## Table of change in volume per atom, distance to the site's neighbours and substitution energy: silver-doped crystals

I used SevenNet with SevenNet-0 to calculate the change in volume per atom, distance to the site's neighbours and substitution energy of the 14 silver-doped crystals in this table.

```
crystal  crystal structure                      defect  change in volume (%)  mean distance to neighbours (Å)  substitution energy (eV)
HfSiO4               F-43m  Ag-doped, cell of 24 atoms                 1.420                           1.9888                     11.67
TiSiO4                Cmmm  Ag-doped, cell of 24 atoms                 6.255                           2.1280                      9.89
Zn2SiO4              I-42d  Ag-doped, cell of 28 atoms                 2.514                           2.1992                      3.47
RuB2                  Pmmn  Ag-doped, cell of 48 atoms                 1.194                           2.3403                      3.66
CoNiSi4             P4/mmm  Ag-doped, cell of 24 atoms                 3.893                           2.5516                      2.62
PdPtSi        half-Heusler  Ag-doped, cell of 24 atoms                 0.904                           2.5534                      1.38
FeSb3                 Im-3  Ag-doped, cell of 32 atoms                 2.475                           2.7986                      0.74
Os                     hcp  Ag-doped, cell of 36 atoms                 0.879                           2.8266                      2.54
TiNbRu2            Heusler  Ag-doped, cell of 32 atoms                 1.071                           2.8392                      2.08
SnSe             rock salt  Ag-doped, cell of 32 atoms                −1.814                           2.9438                      0.46
Nb3Au2              I4/mmm  Ag-doped, cell of 25 atoms                −0.143                           3.0577                      0.46
Li5Tl2                R-3m  Ag-doped, cell of 28 atoms                −1.408                           3.0581                      0.24
Mg                     hcp  Ag-doped, cell of 36 atoms                −1.490                           3.1158                     −0.31
BaCd11            I4_1/amd  Ag-doped, cell of 24 atoms                −1.080                           3.2433                      0.03
```

Ag-doped TiSiO4 has the largest change in volume per atom in the table, 6.255 %, and Ag-doped SnSe has the smallest change in volume per atom, −1.814 %. On the whole, the change in volume per atom is smaller where the distance to the site's neighbours is larger.

Ag-doped CoNiSi4 and Ag-doped HfSiO4 go against this. Ag-doped CoNiSi4 has the larger distance to the site's neighbours of the two, 2.5516 Å compared with 1.9888 Å, but its change in volume per atom, 3.893 %, is larger than the 1.420 % of Ag-doped HfSiO4. Mean change in volume per atom: 2.997 % for the 5 crystals that contain silicon, −0.035 % for the others.

Defect energies are for neutral defects, with atoms exchanged with the pure elements.